Below are 6 crystals of space group Cm that contain antimony with their lattice parameter a and lattice parameter b. All values were calculated with revPBE+D3(BJ) using CP2K.

| crystal | a (Å) | b (Å) |
|---|---|---|
| In4SbAs2P | 14.4099 | 4.3389 |
| GaIn2BiSb2 | 15.1299 | 4.5484 |
| BiSb3Te3Se2S | 19.4385 | 4.1445 |
| GaIn2Sb2As | 14.5984 | 4.4101 |
| Ga2SbP | 15.0870 | 4.0608 |
| GaIn2Sb2P | 14.3831 | 4.3554 |

- The data show no evident relation between the lattice parameter a and the lattice parameter b.
- The lattice parameter a of BiSb3Te3Se2S is the largest in the table, at 19.4385 Å, and that of GaIn2Sb2P the smallest, at 14.3831 Å.
- The 3 crystals that contain phosphorus have a mean lattice parameter a of 14.6267 Å, against 16.3889 Å for the others.

Whether each of these crystals can actually be made is not settled by such calculations. Some are known only on paper.